The table lists the maximum shift of a host atom, maximum gap near the Fermi level and outward shift of the neighbours of 8 sodium vacancies, which I calculated with PBEsol in Quantum ESPRESSO.

```
crystal   crystal structure                                      defect  max. shift of a host atom (Å)  max. gap near the Fermi level (eV)  mean outward shift of neighbours (Å)
NaBH4              P4_2/nmc                Na vacancy, cell of 23 atoms                          0.819                                3.96                                   0.0
Na3ClO                Pm-3m                Na vacancy, cell of 34 atoms                          0.433                                2.19                                   0.1
Na2SiO3              Cmc2_1                Na vacancy, cell of 35 atoms                          0.233                                3.99                                   0.1
Na5ReO6                C2/m  Na vacancy (site 2 of 3), cell of 35 atoms                          0.199                                2.16                                   0.1
Na4SiO4                 P-1  Na vacancy (site 1 of 4), cell of 35 atoms                          0.190                                3.38                                   0.1
NaCrO2                 C2/m                Na vacancy, cell of 31 atoms                          0.126                                1.39                                   0.0
Na2Cd3S4              P-43m  Na vacancy (site 2 of 2), cell of 35 atoms                          0.118                                1.32                                  -0.1
NaMnCl3                 R-3                Na vacancy, cell of 29 atoms                          0.105                                1.73                                   0.1
```

In general, where the maximum shift of a host atom is larger, the maximum gap near the Fermi level tends to be larger too. The Na vacancy in NaBH4 and the Na vacancy in Na2SiO3 go against this. The Na vacancy in NaBH4 has the larger maximum shift of a host atom of the two (0.819 Å against 0.233 Å), but its maximum gap near the Fermi level of 3.96 eV is smaller than the 3.99 eV of the Na vacancy in Na2SiO3. The Na vacancy in Na2SiO3 has the largest maximum gap near the Fermi level in the table (3.99 eV), and the Na vacancy in Na2Cd3S4 has the smallest maximum gap near the Fermi level (1.32 eV).